The table lists 12 point defects in crystals that contain silicon with their maximum shift of a host atom and outward shift of the neighbours. We calculate all values with PBE in GPAW.

```
crystal,crystal structure,defect,max. shift of a host atom (Å),mean outward shift of neighbours (Å)
Si9Ge,Cm,"Ge-on-Si antisite (site 1 of 9), cell of 30 atoms",0.045,0.043
SiGe5,Cm,"Ge-on-Si antisite, +1.5% biaxial strain in the (11-20) plane, cell of 24 atoms",0.045,0.038
Ta2W2Si7Ge,Imm2,"Si vacancy (site 3 of 7), cell of 23 atoms",0.159,-0.011
Ti2SiGe,Pmmm,"Si vacancy, cell of 31 atoms",0.126,-0.021
Si3Ge5,Cm,"Si-on-Ge antisite (site 4 of 10), cell of 32 atoms",0.047,-0.038
GeSiC2,P-4m2,"C vacancy, cell of 31 atoms",0.130,-0.039
VWSi2C4,P3m1,"C vacancy (next to 3 Si and 1 V), cell of 31 atoms",0.267,-0.112
Si2GeSn,P3m1,"Si-on-Sn antisite, cell of 36 atoms",0.182,-0.177
Si4Ge11C,Pm,"Si vacancy (site 1 of 4), cell of 31 atoms",0.252,-0.198
SiGe7,Amm2,"Ge vacancy (site 4 of 5), cell of 31 atoms",0.390,-0.319
SiGe3,P3m1,"Ge vacancy (site 5 of 9), cell of 35 atoms",2.322,-0.620
Si3Ge7,R3m,"Ge vacancy (site 1 of 7), cell of 39 atoms",2.121,-0.625
```

- Crystals with a larger outward shift of the neighbours mostly have a smaller maximum shift of a host atom.
- An exception is the Si vacancy in Ta2W2Si7Ge against the Si-on-Ge antisite in Si3Ge5. Its outward shift of the neighbours is larger (-0.011 Å against -0.038 Å), yet its maximum shift of a host atom is larger (0.159 Å against 0.047 Å).
- The outward shift of the neighbours of the Ge-on-Si antisite in Si9Ge is 0.043 Å. This is the largest value here. The smallest value belongs to the Ge vacancy in Si3Ge7, at -0.625 Å.